Density and lattice parameter a across crystals of space group P6/mmm that contain platinum

The table below lists the density and lattice parameter a of 9 crystals of space group P6/mmm that contain platinum, calculated with r2SCAN in the unnamed plane-wave code. Unlike the other columns, the mean atomic mass comes from the formula alone, not from the calculations.

| crystal | density (g/cm³) | a (Å) | mean atomic mass (u) |
|---|---|---|---|
| LaPt5 | 16.52 | 5.42 | 185.72 |
| YPt5 | 16.33 | 5.31 | 177.38 |
| CaPt5 | 15.50 | 5.35 | 169.25 |
| LiPt5 | 15.53 | 5.26 | 163.72 |
| PtSn | 12.46 | 5.69 | 156.90 |
| YPt6B2 | 14.46 | 5.55 | 142.33 |
| SrPt6B2 | 14.09 | 5.63 | 142.19 |
| CaPt6B2 | 13.93 | 5.56 | 136.91 |
| SrGa2Pt3 | 12.24 | 5.67 | 135.38 |

Where the density is higher, the lattice parameter a is usually smaller. LaPt5 goes against the trend when set beside LiPt5. Its density is higher, 16.52 g/cm³ against 15.53 g/cm³, while its lattice parameter a is larger, 5.42 Å against 5.26 Å. Of all the crystals in the table, PtSn has the largest lattice parameter a (5.69 Å) and LiPt5 has the smallest lattice parameter a (5.26 Å).